**Crystals that contain tungsten and their minimum direct gaps**

The table below lists the minimum direct gaps of 9 crystals that contain tungsten, calculated with LDA (VWN) in FLEUR MaX-R8.1. The crystal structures were relaxed with PBE+D3(BJ) before these calculations. No calculation is needed for the mean atomic mass, which is determined by the formula.

| crystal | structure | mean atomic mass (u) | minimum direct gap (eV) |
|---|---|---|---|
| WSeS | R3m | 98.29 | 1.802 |
| W2SeS3 | P-3m1 | 90.47 | 1.667 |
| Cu2WS4 | P-42m | 62.74 | 1.610 |
| WMoSe4 | P-6m2 | 99.28 | 1.336 |
| WMoTe2Se2 | P3m1 | 115.49 | 1.180 |
| WMoSe4 | Pmma | 99.28 | 1.023 |
| WSeS | P-6m2 | 98.29 | 0.978 |
| W3MoTe2Se6 | Pmm2 | 114.71 | 0.826 |
| WTeSe | P3m1 | 130.14 | 0.760 |

In general, a higher mean atomic mass goes with a smaller minimum direct gap in this table, though not in every case. For WSeS (R3m) and Cu2WS4, the tendency is reversed. Although WSeS (R3m) has the higher mean atomic mass (98.29 u against 62.74 u), its minimum direct gap of 1.802 eV is larger than that of Cu2WS4, 1.610 eV. At 1.802 eV, the minimum direct gap of WSeS (R3m) is the largest in the table, while WTeSe has the smallest, 0.760 eV. The 4 crystals that contain sulfur have a mean minimum direct gap of 1.514 eV, while the others average 1.025 eV. WSeS (R3m) and WMoSe4 (P-6m2) have nearly the same mean atomic mass (98.29 u and 99.28 u) but clearly different values of minimum direct gap (1.802 eV and 1.336 eV).